## Maximum shift of a host atom and defect formation energy of copper interstitials from calculation

For 11 copper interstitials, the maximum shift of a host atom and defect formation energy were calculated with PET-OMat-S+D3(BJ) using UPET and are given below.

| crystal | crystal structure | defect | max. shift of a host atom (Å) | defect formation energy (eV) |
|---|---|---|---|---|
| ZrHfSe4 | P-3m1 | Cu interstitial, cell of 25 atoms | 0.03 | 0.3 |
| La3SO3 | R-3 | Cu interstitial, cell of 29 atoms | 0.05 | 0.4 |
| Ga2TeSe | P3m1 | Cu interstitial, cell of 49 atoms | 0.09 | 1.1 |
| ZrS2 | CdI2 type | Cu interstitial, −4.5% biaxial strain in the (0001) plane, cell of 28 atoms | 0.11 | -0.3 |
| MgZn3S4 | P3m1 | Cu interstitial, cell of 33 atoms | 0.14 | 1.9 |
| GaN | wurtzite | Cu interstitial, cell of 37 atoms | 0.14 | 4.7 |
| W3MoSe8 | P-6m2 | Cu interstitial, cell of 37 atoms | 0.16 | 1.7 |
| Mo2TeS3 | P3m1 | Cu interstitial, cell of 25 atoms | 0.20 | 0.6 |
| Al2GaInN4 | Pm | Cu interstitial, cell of 33 atoms | 0.21 | 4.1 |
| WMoSe4 | P-6m2 | Cu interstitial, +3% biaxial strain in the (0001) plane, cell of 25 atoms | 0.22 | 1.2 |
| Li16TaNbP8O | R3 | Cu interstitial, cell of 28 atoms | 2.17 | 0.1 |

The maximum shift of a host atom does not follow the defect formation energy in any clear way here. Among these crystals, the defect formation energy is highest for the Cu interstitial in GaN, at 4.7 eV, and lowest for the Cu interstitial in ZrS2, at -0.3 eV. Averaged over the 3 crystals that contain gallium, the defect formation energy is 3.3 eV, compared with 0.7 eV for the rest. The defects are neutral, and their energies refer to atoms exchanged with the pure elements.